### Point defects in crystals that contain nitrogen: computed change in volume per atom, density of states near the Fermi level and distance to the site's neighbours

We calculate the change in volume per atom, density of states near the Fermi level and distance to the site's neighbours of 8 point defects in crystals that contain nitrogen with r2SCAN, using GPAW, and collect the results in the table below.

```
crystal	crystal structure	defect	change in volume (%)	DOS within 0.4 eV of the Fermi level (states/eV per atom)	mean distance to neighbours (Å)
TaVN2	P-6	16.7% Nb	-0.1	0.21	2.158
ZrN	rock salt	25% B	4.7	0.29	2.326
TiTaCN	R3m	25% P	7.0	0.32	2.394
TaMo3N4	P-6m2	25% C	1.4	0.34	2.196
ZrHfTiN3	P3m1	16.7% P	8.6	0.34	2.605
MoN	P6_3/mmc	25% W	0.2	0.37	2.208
HfTi2N3	P-3m1	25% Mo	0.8	0.44	2.201
Nb2CN	Imm2	25% B	1.4	0.56	2.271
```

Crystals with a larger change in volume per atom mostly have a larger distance to the site's neighbours as well. A case that does not fit is the comparison of TaMo3N4 with 25% C (change in volume per atom 1.4 %, distance to the site's neighbours 2.196 Å) with MoN with 25% W (change in volume per atom 0.2 %, distance to the site's neighbours 2.208 Å), where the larger change in volume per atom is accompanied by a smaller distance to the site's neighbours. The distance to the site's neighbours is largest for ZrHfTiN3 with 16.7% P, at 2.605 Å, and smallest for TaVN2 with 16.7% Nb, at 2.158 Å. Averaging over the 3 crystals that contain titanium, we obtain a distance to the site's neighbours of 2.400 Å. The remaining crystals average 2.232 Å.